## Mean nearest-neighbour distance and surface energy of films that contain platinum, calculated values

The table lists the mean nearest-neighbour distance and surface energy of 8 films that contain platinum, calculated with MEAM in LAMMPS.

```
crystal	crystal structure	film	mean nearest-neighbour distance (Å)	surface energy (J/m²)
Cu3Pt(311)	Cu3Au type	4.4 Å	2.49	1.63
NiPt(10-10)	R-3m	4.6 Å	2.50	1.92
Ni3Pt2(100)	C2/m	3.7 Å	2.51	1.92
Cu5Pt(010)	Cmmm	21.5 Å	2.56	1.27
CuPt(11-20)	R-3m	9.6 Å	2.57	1.95
AlPt(110)	CsCl type	6.6 Å	2.62	1.87
VPt3(111)	Cu3Au type	8.9 Å	2.67	2.06
PtMo(100)	Pmma	11.3 Å	2.69	2.29
```

Values of the mean nearest-neighbour distance lie between 2.49 Å, for Cu3Pt(311), and 2.69 Å, for PtMo(100). Where the surface energy is higher, the mean nearest-neighbour distance is usually larger too. NiPt(10-10) departs from this trend. Its surface energy is higher than that of Cu5Pt(010) (1.92 J/m² against 1.27 J/m²), yet its mean nearest-neighbour distance is smaller (2.50 Å against 2.56 Å).